Calculated values of the volume per atom and density are reported for 12 elemental crystals. All calculations were performed with VASP 6.6.1 at the BLYP level.

```json
[
  {"crystal": "C (diamond)", "volume per atom (Å³)": 5.8, "density (g/cm³)": 3.4},
  {"crystal": "Pd (fcc)", "volume per atom (Å³)": 16.4, "density (g/cm³)": 10.8},
  {"crystal": "Mo (Pm-3n)", "volume per atom (Å³)": 16.7, "density (g/cm³)": 9.5},
  {"crystal": "Zn (Pm-3m)", "volume per atom (Å³)": 20.4, "density (g/cm³)": 5.3},
  {"crystal": "Ru (diamond)", "volume per atom (Å³)": 21.3, "density (g/cm³)": 7.9},
  {"crystal": "Ge (fcc)", "volume per atom (Å³)": 21.8, "density (g/cm³)": 5.5},
  {"crystal": "Se (Pm-3n)", "volume per atom (Å³)": 23.5, "density (g/cm³)": 5.6},
  {"crystal": "Sn (C2/m)", "volume per atom (Å³)": 30.9, "density (g/cm³)": 6.4},
  {"crystal": "Na (bcc)", "volume per atom (Å³)": 36.9, "density (g/cm³)": 1.0},
  {"crystal": "K (fcc)", "volume per atom (Å³)": 76.3, "density (g/cm³)": 0.9},
  {"crystal": "K (Pm-3m)", "volume per atom (Å³)": 85.5, "density (g/cm³)": 0.8},
  {"crystal": "Cs (Pm-3m)", "volume per atom (Å³)": 147.2, "density (g/cm³)": 1.5}
]
```

Crystals with a larger volume per atom tend to show a lower density. This tendency is not followed by Ru and C. Although the volume per atom of Ru is larger (21.3 Å³ against 5.8 Å³), its density of 7.9 g/cm³ is higher than the 3.4 g/cm³ of C. The mean atomic mass of Ru, 101.07 u, exceeds that of C, 12.01 u, and this is why Ru is the denser crystal even though its volume per atom is larger. With 147.2 Å³, the volume per atom of Cs is the largest in the set. The smallest volume per atom, 5.8 Å³, is calculated for C.